Table of crystals of space group Amm2 with computed band gaps

We computed band gaps with LDA in PySCF for 11 crystals of space group Amm2, and the table gives the results. For the structures, we relied on a prior relaxation with r2SCAN. The mean atomic mass simply comes from the formula and is not an output of the calculations.

| crystal | band gap (eV) | mean atomic mass (u) |
|---|---|---|
| KSnI2Br | 0.55 | 98.30 |
| Ba2TiSnO6 | 1.85 | 53.72 |
| Ba2HfTiO6 | 2.64 | 59.70 |
| Nb2PtW | 0.00 | 141.18 |
| Ba2TiPbO6 | 0.34 | 62.57 |
| CaLaAuSi3 | 0.00 | 76.70 |
| AlIn3As4 | 0.00 | 83.89 |
| ZrHf3O8 | 4.25 | 62.89 |
| PtRu2W | 0.00 | 145.26 |
| KYSn2O6 | 1.14 | 46.14 |
| PtWMo2 | 0.00 | 142.71 |

With mean atomic masses of 62.57 u and 62.89 u, Ba2TiPbO6 and ZrHf3O8 are almost alike in this respect, yet their band gaps differ clearly (0.34 eV and 4.25 eV). For most of these crystals, a higher mean atomic mass goes along with a smaller band gap. Look at ZrHf3O8 and KYSn2O6 to see that the rule is not strict: ZrHf3O8 has a higher mean atomic mass (62.89 u against 46.14 u), but a larger band gap (4.25 eV against 1.14 eV). The 5 crystals that contain oxygen have a mean band gap of 2.04 eV, and the others one of 0.09 eV.